Here you will find 18 crystals that contain copper with their density of states near the Fermi level and maximum atomic spin moment, each value calculated using r2SCAN+rVV10 as implemented in VASP. Be aware that the structures were not relaxed with the same method. The relaxation was done earlier with PBE.

```
crystal       structure  DOS within 0.2 eV of the Fermi level (states/eV per atom)  max. spin moment of an atom (μB)
MnCu2SnS4         I-42m                                                      0.034                              4.29
MnCuSb     half-Heusler                                                      0.323                              4.27
MnCuAs           P4/nmm                                                      0.203                              3.88
MnCu5              P2/m                                                      0.370                              3.86
RbMnCuN2          P-4m2                                                      0.334                              3.40
Li4MnCuO4          P2/m                                                      0.271                              3.13
Li4FeCuO4          P2/m                                                      0.322                              2.54
CoCu2Pt            P2/m                                                      0.478                              2.11
CoNi2Cu            Cmmm                                                      0.820                              2.04
CoCu2Au           F-43m                                                      0.379                              2.02
Co4Cu3Ag         I4/mmm                                                      0.472                              1.97
CoNi2Cu             R3m                                                      0.985                              1.95
CoCu          NiAs type                                                      0.515                              1.93
CoCu2Ag          P4/mmm                                                      0.418                              1.93
RbVCuN2           P-4m2                                                      0.261                              1.11
TaCo2Cu          P4/mmm                                                      0.460                              0.79
CsCuCl3        P6_3/mmc                                                      0.749                              0.57
ZrCu          CsCl type                                                      1.410                              0.00
```

There is a general tendency for a larger maximum atomic spin moment to go with a lower density of states near the Fermi level. Do not expect it to hold for every pair. A case that breaks the pattern is CoCu2Pt. Its maximum atomic spin moment of 2.11 μB is larger than the 1.11 μB of RbVCuN2, and yet its density of states near the Fermi level, at 0.478 states/eV per atom, is higher than the 0.261 states/eV per atom of RbVCuN2.

Likewise, CoNi2Cu (Cmmm) has a larger maximum atomic spin moment than TaCo2Cu (2.04 μB and 0.79 μB), while its density of states near the Fermi level of 0.820 states/eV per atom is higher than the 0.460 states/eV per atom found for TaCo2Cu. The maximum atomic spin moment spans a range from 0.00 μB for ZrCu up to 4.29 μB for MnCu2SnS4, which mark the smallest and largest values in the set. CoNi2Cu (R3m) and CoCu2Ag are almost equal in maximum atomic spin moment, at 1.95 μB and 1.93 μB. In density of states near the Fermi level they are clearly apart, at 0.985 states/eV per atom and 0.418 states/eV per atom.